For 10 crystals of four elements, net spin moments per atom were calculated with PBEsol using FLEUR MaX-R8.1. The results are listed below. Mean atomic mass comes directly from the chemical formula, not from the calculations.

| crystal | net moment per atom (μB) | mean atomic mass (u) |
|---|---|---|
| MnCoNi3Pt3 (P-4m2) | 1.10 | 109 |
| MnAlCdCu (P4mm) | 0.65 | 64 |
| Fe6CoNiB8 (C2) | 0.45 | 34 |
| ZnCr4SnC2 (P-6m2) | 0.10 | 52 |
| TiMn6Al3As3 (P-6m2) | 0.89 | 53 |
| EuZnCdPd (F-43m) | 1.73 | 109 |
| BaEuTi2O6 (P4/mmm) | 0.68 | 48 |
| MnCoNiPd (Pmm2) | 1.53 | 70 |
| TiNbAl3Co (Amm2) | 0.12 | 47 |
| MgZn2CuO4 (P3m1) | 0.00 | 35 |

The largest net spin moment per atom in the table belongs to EuZnCdPd at 1.73 μB, the smallest to MgZn2CuO4 at 0.00 μB. Mean atomic mass and net spin moment per atom tend to rise together: where mean atomic mass is higher, net spin moment per atom is usually larger. ZnCr4SnC2 and Fe6CoNiB8 run against this tendency. ZnCr4SnC2 has the higher mean atomic mass, 52 u against 34 u, yet its net spin moment per atom is smaller: 0.10 μB against 0.45 μB. A similar mean atomic mass does not mean a similar net spin moment per atom: ZnCr4SnC2 and TiMn6Al3As3 have 52 u and 53 u, but 0.10 μB and 0.89 μB. The 4 crystals that contain manganese have a mean net spin moment per atom of 1.04 μB. The others average 0.51 μB.